**Crystals that contain indium: density of states near the Fermi level and Fermi velocity**

Below you'll find 10 crystals that contain indium with their density of states near the Fermi level and Fermi velocity. These are calculated values. The method was LDA, run in Elk. The crystal structures had been relaxed beforehand with r2SCAN, a different method from the one used here. Unlike the other columns, the mean atomic mass is fixed by the formula.

| crystal | structure | DOS within 0.2 eV of the Fermi level (states/eV per atom) | mean Fermi velocity (×10⁵ m/s) | mean atomic mass (u) |
|---|---|---|---|---|
| YInAu2 | Heusler | 0.429 | 8.310 | 149 |
| In2Pt | antifluorite | 0.387 | 11.163 | 142 |
| In2BiAs | P-4m2 | 0.441 | 9.414 | 128 |
| InCuAgIr | Pmmm | 0.276 | 6.691 | 120 |
| GaInSb2 | R-3m | 0.595 | 8.960 | 107 |
| InAs | NiAs type | 0.414 | 7.575 | 95 |
| InAs | rock salt | 0.585 | 8.489 | 95 |
| GaInAs2 | R-3m | 0.554 | 8.009 | 84 |
| InC | wurtzite | 0.668 | 4.867 | 63 |
| Ca3In | Fm-3m | 0.711 | 4.065 | 59 |

The density of states near the Fermi level ranges from 0.276 states/eV per atom for InCuAgIr to 0.711 states/eV per atom for Ca3In. Mean atomic mass and density of states near the Fermi level mostly move in opposite directions. Where the mean atomic mass is higher, the density of states near the Fermi level is usually lower. Against this, YInAu2 has a higher mean atomic mass than InCuAgIr (149 u against 120 u). Its density of states near the Fermi level, 0.429 states/eV per atom, is higher than that of InCuAgIr, 0.276 states/eV per atom. In2BiAs and InAs (NiAs type) form a further exception. In2BiAs has 128 u for its mean atomic mass and InAs (NiAs type) has 95 u, so the mean atomic mass of In2BiAs is higher. Even so, In2BiAs has a density of states near the Fermi level of 0.441 states/eV per atom, which is higher than the 0.414 states/eV per atom of InAs (NiAs type).